For 10 crystals that contain silicon, the mean nearest-neighbour distance, minimum optical phonon frequency and maximum zone-centre phonon frequency without LO shift were calculated with LDA, using VASP, and the results are collected in the following table.

```
crystal   structure  mean nearest-neighbour distance (Å)  min. optical phonon at Γ (cm⁻¹)  max. phonon at Γ, no LO shift (cm⁻¹)
SiO2         rutile                                1.760                              217                                   943
TiSi2C3       I-4m2                                1.905                              212                                   832
K2SiF6        Fm-3m                                1.933                               80                                   747
OsSi          P2_13                                2.372                              121                                   482
SiGe3         P-6m2                                2.401                               51                                   402
PdPtSi2      Pmn2_1                                2.415                               64                                   408
Si4GeSn5       Imm2                                2.523                               53                                   378
WSi2         P6_222                                2.554                              157                                   425
TiMoSi2        Pmm2                                2.585                              186                                   440
ZrTiSi2        Pmmm                                2.678                               54                                   379
```

As the maximum zone-centre phonon frequency without LO shift increases, the mean nearest-neighbour distance mostly decreases. Not every pair follows this pattern. For TiMoSi2 the maximum zone-centre phonon frequency without LO shift is 440 cm⁻¹ and for SiGe3 it is 402 cm⁻¹, so TiMoSi2 has the higher maximum zone-centre phonon frequency without LO shift, yet the mean nearest-neighbour distance of TiMoSi2, 2.585 Å, is larger than the 2.401 Å of SiGe3. The mean nearest-neighbour distance ranges from 1.760 Å for SiO2 to 2.678 Å for ZrTiSi2.